**Calculated distance to the site's neighbours and change in volume per atom for point defects in crystals that contain rhodium**

The table below lists distance to the site's neighbours and change in volume per atom for 13 point defects in crystals that contain rhodium, all calculated with r2SCAN in VASP 6.6.1.

| crystal | crystal structure | defect | mean distance to neighbours (Å) | change in volume (%) |
|---|---|---|---|---|
| Rh3Pb2Se2 | R-3m | Al-doped, cell of 28 atoms | 2.73 | −1.77 |
| LiRhF6 | R-3 | Fe-doped, cell of 32 atoms | 1.76 | −1.11 |
| Rh | fcc | 3.7% V | 2.64 | −0.27 |
| NbRh | P4/mmm | Mo-doped, cell of 32 atoms | 2.76 | −0.25 |
| Rh2O3 | R-3c | 4.17% N | 1.99 | −0.19 |
| RhRu7 | P-6m2 | 3.57% Mn | 2.68 | −0.03 |
| BaRh2 | cubic Laves | Rb-doped, cell of 24 atoms | 3.33 | 0.17 |
| Rh3W | P6_3/mmc | Ta-doped, cell of 24 atoms | 2.73 | 0.42 |
| AlRh | CsCl type | Pt-doped, cell of 32 atoms | 2.61 | 0.53 |
| RhSb3 | Im-3 | 8.33% Pb | 2.85 | 1.12 |
| Al2RhRu | P4/mmm | 25% Au | 2.67 | 1.78 |
| Rh2As | antifluorite | 12.5% Sb | 2.56 | 2.08 |
| RhBO3 | R-3c | Pb-doped, cell of 40 atoms | 2.28 | 4.64 |

Of all entries, Pb-doped RhBO3 shows the largest change in volume per atom, 4.64 %, and Al-doped Rh3Pb2Se2 the smallest, −1.77 %. Comparing change in volume per atom with distance to the site's neighbours across the table, I don't see a clear pattern.